For this exercise we take 6 films that contain indium and tabulate their ionisation energy and band gap, values that were calculated with revPBE+D3(BJ) using SIESTA 5.4.2. Before these calculations, the structures were relaxed with PBE, a different method.

| crystal | crystal structure | film | ionisation energy (eV) | band gap (eV) |
|---|---|---|---|---|
| Ga2In3Sb4As(11-20) | R3m | 6.8 Å | 4.490 | 0.393 |
| InN(10-10) | wurtzite | 6.2 Å | 5.019 | 0.816 |
| Al2In3Sb3As2(11-20) | R3m | 6.7 Å | 4.706 | 0.444 |
| InCuSeS(010) | Cc | 12.1 Å | 4.847 | 0.675 |
| In2SbP(11-20) | P3m1 | 6.7 Å | 4.795 | 0.806 |
| InHO2(110) | Pmn2_1 | 13.6 Å | 6.288 | 1.382 |

The ionisation energy and the band gap tend to rise together: where the ionisation energy is higher, the band gap is usually larger too. One exception is InCuSeS(010) compared with In2SbP(11-20). Its ionisation energy of 4.847 eV exceeds the 4.795 eV of In2SbP(11-20), while its band gap of 0.675 eV is smaller than the 0.806 eV of In2SbP(11-20). The 3 crystals that contain antimony have a mean ionisation energy of 4.664 eV, while the others average 5.385 eV. The ionisation energy ranges from 4.490 eV for Ga2In3Sb4As(11-20) up to 6.288 eV for InHO2(110).